## Point defects in crystals that contain germanium: maximum gap near the Fermi level and maximum atomic spin moment

Below are r2SCAN results for 11 point defects in crystals that contain germanium. The calculations were run in the unnamed code and give the maximum gap near the Fermi level and maximum atomic spin moment of each crystal.

\begin{tabular}{lrrrr}
\hline
crystal & crystal structure & defect & max. gap near the Fermi level (eV) & max. spin moment of an atom (μB) \\
\hline
Si3Ge3N8 & C2 & Sb-doped, cell of 28 atoms & 1.7 & 0.15 \\
MgGeN2 & Pna2\_1 & In-doped, cell of 32 atoms & 2.8 & 0.20 \\
Si2Ge3SnN8 & Pm & N vacancy (site 3 of 8), cell of 41 atoms & 1.0 & 0.07 \\
GeTe & R3m & Nb-doped, cell of 54 atoms & 0.5 & 2.07 \\
BaLi2GeS4 & I-42m & Ba vacancy, cell of 31 atoms & 2.7 & 0.12 \\
SiGeO4 & C2 & Sb-doped, cell of 36 atoms & 2.1 & 0.21 \\
HfGeO4 & I4\_1/a & Nb-doped, cell of 24 atoms & 2.8 & 0.55 \\
CuGeF6 & P-1 & Cu vacancy, cell of 31 atoms & 4.0 & 1.20 \\
MgGeP2 & I-42d & Sn-doped, cell of 32 atoms & 0.6 & 0.23 \\
Ga4GeO8 & C2/m & Cd-doped, cell of 26 atoms & 2.2 & 0.23 \\
CdGeP2 & I-42d & Co-doped, cell of 32 atoms & 0.2 & 1.01 \\
\hline
\end{tabular}

The maximum atomic spin moment of Nb-doped GeTe is the largest in this set, at 2.07 μB. At the other end, the N vacancy in Si2Ge3SnN8 has a maximum atomic spin moment of 0.07 μB. Knowing the maximum atomic spin moment of a crystal in this table does not help predict its maximum gap near the Fermi level. Of the crystals listed, 3 contain nitrogen. These have a mean maximum atomic spin moment of 0.14 μB, compared with 0.70 μB for the remainder.